## Band gaps of crystals that contain zinc

For 11 crystals that contain zinc I calculated the band gaps with SCAN, using VASP, and collected the results below. Before these calculations, the structures had been relaxed with PBEsol. Mean atomic mass comes from the formula alone, not from the calculations.

| crystal | mean atomic mass (u) | band gap (eV) |
|---|---|---|
| Mg3ZnO4 (I4/mmm) | 25 | 3.17 |
| MgZnO2 (P-4m2) | 30 | 2.43 |
| MgZnCdO3 (P1) | 42 | 1.20 |
| ZnGa2S4 (I-4) | 48 | 2.92 |
| Zn2Te3O8 (C2/c) | 49 | 3.60 |
| Zn7Se2S5 (I-4m2) | 55 | 2.33 |
| ZnGeSeC (I2_12_12_1) | 57 | 0.29 |
| TiZn2 (P6_3/mmc) | 60 | 0.00 |
| ZnInPS (R3m) | 61 | 1.19 |
| ZnHgO2 (P3m1) | 74 | 0.00 |
| Zn2TeSe (P3m1) | 84 | 0.90 |

Crystals with a larger band gap mostly have a lower mean atomic mass, though not in every case. This does not hold for Zn2Te3O8 and MgZnO2, though: the band gap of Zn2Te3O8 is larger (3.60 eV compared with 2.43 eV), yet its mean atomic mass is higher than that of MgZnO2 (49 u compared with 30 u).